## Young's modulus, volume per atom and elastic constant C33 of crystals that contain carbon

Here we look at 13 crystals that contain carbon. Their Young's modulus, volume per atom and elastic constant C33 were calculated with PET-OMat-S in UPET 0.3.1 and are given in the table.

| crystal | structure | Young's modulus (GPa) | volume per atom (Å³) | C33 (GPa) |
|---|---|---|---|---|
| Cr2Mo2CN3 | P3m1 | 506.0 | 9.261 | 736.98 |
| VMoC2 | R-3m | 454.3 | 9.710 | 502.64 |
| TiW2CN2 | P-6m2 | 567.1 | 10.260 | 762.06 |
| ZrTaCN | P4/mmm | 397.9 | 11.678 | 518.67 |
| Mo3PC2 | R32 | 373.0 | 11.841 | 595.53 |
| HfNbC2 | P4/mmm | 434.2 | 11.925 | 555.37 |
| TaWMoC2 | R3m | 313.8 | 12.147 | 439.78 |
| Hf3TaC4 | R-3m | 441.4 | 12.158 | 465.49 |
| Ti2TaCrC2 | P6_3/mmc | 281.2 | 12.450 | 411.00 |
| TiMoC | I-4m2 | 181.8 | 12.969 | 219.49 |
| TiNbSiC | R3m | 130.2 | 13.723 | 277.34 |
| Ti2Nb4C3 | P-3m1 | 165.5 | 13.966 | 325.95 |
| Hf4In2CN | P-3m1 | 200.8 | 17.369 | 223.92 |

The volume per atom spans from 9.261 Å³ for Cr2Mo2CN3 to 17.369 Å³ for Hf4In2CN. On the whole, the elastic constant C33 goes down as the volume per atom goes up: where the volume per atom is larger, the elastic constant C33 tends to be lower. Mo3PC2 and VMoC2 go against this. Although Mo3PC2 has the larger volume per atom of the two, 11.841 Å³ against 9.710 Å³, its elastic constant C33 is higher, 595.53 GPa against 502.64 GPa.